Computed mean nearest-neighbour distance and surface energy across films that contain nitrogen

Collected below are 18 films that contain nitrogen and their mean nearest-neighbour distance and surface energy, each value the result of a MACE-MPA-0 calculation in MACE.

| crystal | crystal structure | film | mean nearest-neighbour distance (Å) | surface energy (J/m²) |
|---|---|---|---|---|
| Ti4CN(100) | I-4m2 | 8.3 Å | 2.0327 | 2.1 |
| InN(110) | zinc blende | 5.3 Å | 2.1196 | 1.3 |
| GaN(110) | zinc blende | 9.5 Å | 1.9158 | 1.5 |
| YScAlN3(11-20) | P3m1 | 9.5 Å | 2.0470 | 1.7 |
| HfNbCrN3(11-20) | P3m1 | 7.9 Å | 2.0820 | 2.0 |
| ScTiN2(010) | Pmmn | 4.4 Å | 2.0623 | 1.4 |
| Zr3Hf2N5(100) | C2/m | 9.3 Å | 2.1570 | 2.5 |
| ZnSiN2(11-20) | P3m1 | 6.1 Å | 1.7625 | 1.0 |
| ZrTiN2(110) | P4/mmm | 6.6 Å | 2.1786 | 1.3 |
| ScN(110) | rock salt | 6.3 Å | 2.0696 | 2.3 |
| TaWN2(100) | Imm2 | 4.4 Å | 2.0464 | 2.2 |
| Al3GaPN3(11-20) | P3m1 | 4.9 Å | 1.9168 | 1.3 |
| TaN(10-10) | NiAs type | 5.1 Å | 2.1258 | 1.9 |
| Sr3MnN3(0001) | P6_3/m | 13.0 Å | 2.1254 | 0.5 |
| Nb3CN2(11-20) | P-6m2 | 4.5 Å | 2.1113 | 2.3 |
| AlN(10-10) | P6_3/mmc | 14.3 Å | 1.8903 | 1.7 |
| HfTiN2(110) | P4/mmm | 8.8 Å | 2.1362 | 1.3 |
| ScGaN2(11-20) | R3m | 9.9 Å | 1.9624 | 1.2 |

In this table, mean nearest-neighbour distance and surface energy show no clear relation to each other. With a mean nearest-neighbour distance of 2.1196 Å against 2.1113 Å, InN(110) and Nb3CN2(11-20) are close in that respect. Their surface energies are not, at 1.3 J/m² and 2.3 J/m².